Using UPET with PET-MAD-S 1.6, we calculated the lattice thermal conductivity at 300 K and formation energy of 10 crystals of space group P3m1. The results are tabulated here. No calculation enters the mean atomic mass, which is fixed by the formula.

```
crystal,lattice thermal conductivity at 300 K (W/(m K)),formation energy (eV/atom),mean atomic mass (u)
AlBPN,193.8,-0.63,20.69
GaAl3N4,140.3,-1.40,25.84
AlIn3N4,54.9,-0.42,53.43
GaIn5N6,49.3,-0.18,60.66
GaIn5P6,38.1,-0.37,69.14
GaIn5As6,15.6,-0.37,91.11
GaIn5Sb6,9.6,-0.22,114.53
ScAlInN3,9.5,-1.12,38.13
Cd6SeS5,5.6,-0.81,76.14
LuCuS2,5.1,-1.59,75.66
```

Among all entries, AlBPN has the highest lattice thermal conductivity at 300 K at 193.8 W/(m K), while LuCuS2 has the lowest at 5.1 W/(m K). A higher lattice thermal conductivity at 300 K mostly goes with a lower mean atomic mass, though not in every case. This does not hold for GaIn5P6 and ScAlInN3: GaIn5P6 has the higher lattice thermal conductivity at 300 K (38.1 W/(m K) against 9.5 W/(m K)), but its mean atomic mass is higher (69.14 u against 38.13 u). Crystals that contain aluminium (4 in total) have a mean lattice thermal conductivity at 300 K of 99.6 W/(m K), against 20.6 W/(m K) for the others.